A comparison of mean nearest-neighbour distance, ionisation energy, surface energy and band gap among films with (11-20) faces

For 7 films with (11-20) faces, the mean nearest-neighbour distance, ionisation energy, surface energy and band gap were calculated with PBE+D3(BJ) using SIESTA 5.4.2, and the results are collected in the following table.

| crystal | crystal structure | film | mean nearest-neighbour distance (Å) | ionisation energy (eV) | surface energy (J/m²) | band gap (eV) |
|---|---|---|---|---|---|---|
| AlGaSbAs(11-20) | P3m1 | 6.3 Å | 2.528 | 4.93 | 0.7 | 0.6 |
| GaInSb2(11-20) | P3m1 | 4.5 Å | 2.700 | 4.90 | 0.5 | 1.4 |
| Ag2BrCl(11-20) | R-3m | 7.9 Å | 2.703 | 5.79 | 0.5 | 1.3 |
| ZnCdTe2(11-20) | R3m | 4.5 Å | 2.667 | 5.32 | 0.4 | 2.4 |
| CdSe(11-20) | wurtzite | 6.4 Å | 2.640 | 5.88 | 0.5 | 1.9 |
| In2AsP(11-20) | R3m | 6.4 Å | 2.594 | 4.88 | 0.8 | 0.6 |
| HgCdTe2(11-20) | R3m | 6.9 Å | 2.810 | 4.93 | 0.4 | 1.3 |

Separating the table into the 3 crystals that contain cadmium and the rest gives mean values of the band gap of 1.9 eV and 1.0 eV respectively. The surface energy and the band gap broadly move in opposite directions. Where the surface energy is higher, the band gap is usually smaller. The trend does not hold for every pair. For CdSe(11-20) the surface energy is 0.5 J/m², higher than the 0.4 J/m² of HgCdTe2(11-20), but the band gap of CdSe(11-20) is 1.9 eV, which is larger than the 1.3 eV found for HgCdTe2(11-20).